For 7 crystals that contain tungsten, we calculated the transverse speed of sound, density of states near the Fermi level, Drude plasma energy and mean nearest-neighbour distance with PBEsol, running VASP. Here is what came out.

```
crystal	transverse speed of sound (km/s)	DOS within 0.2 eV of the Fermi level (states/eV per atom)	Drude plasma energy (eV)	mean nearest-neighbour distance (Å)
TiWN (P4/nmm)	3.08	0.8	5.2	2.133
TaNbW2 (Cmm2)	2.41	0.6	7.1	2.732
WMo (Cmmm)	3.07	0.5	8.1	2.720
WMo (CsCl type)	3.10	0.5	7.7	2.722
TiWN (Pmn2_1)	3.66	0.5	4.6	2.059
NbWMo2 (Heusler)	3.14	0.5	7.7	2.742
NiW2B2 (Immm)	3.77	0.3	3.4	2.086
```

None of the other crystals reaches the transverse speed of sound of NiW2B2, which is 3.77 km/s, and none goes below that of TaNbW2, which is 2.41 km/s. Where the transverse speed of sound is higher, the density of states near the Fermi level is usually lower. A case that breaks the pattern is TiWN (P4/nmm) next to TaNbW2. Its transverse speed of sound is higher, 3.08 km/s compared with 2.41 km/s, and still its density of states near the Fermi level is higher, 0.8 states/eV per atom compared with 0.6 states/eV per atom.